Computed effective electron masses, crystals that contain indium

Calculated values of effective electron masses follow for 7 crystals that contain indium. Method: LDA. Program: CP2K. The structures had been relaxed beforehand with r2SCAN+D3(BJ). Unlike the other columns, mean atomic mass follows from the formula alone.

| crystal | mean atomic mass (u) | electron mass (mₑ) |
|---|---|---|
| Ga5InSe6 (Cm) | 78.11 | 0.090 |
| InB5N6 (P-62m) | 21.08 | 0.939 |
| In2Ge4O11 (P-1) | 40.95 | 0.306 |
| In2TeSe (C2/m) | 109.05 | 0.150 |
| Ga3InS4 (P3m1) | 56.53 | 0.165 |
| InB6N7 (Fmm2) | 19.84 | 0.504 |
| GaIn3TeSeS2 (P3m1) | 85.61 | 0.098 |

At the top of the range in effective electron mass stands InB5N6, with 0.939 mₑ. At the bottom stands Ga5InSe6, with 0.090 mₑ. Broadly, as the effective electron mass rises here, the mean atomic mass falls. In2TeSe goes against this. Its effective electron mass is larger than that of Ga5InSe6 (0.150 mₑ against 0.090 mₑ), yet its mean atomic mass is higher (109.05 u against 78.11 u). The 3 crystals that contain selenium have a mean effective electron mass of 0.113 mₑ. The others average 0.478 mₑ.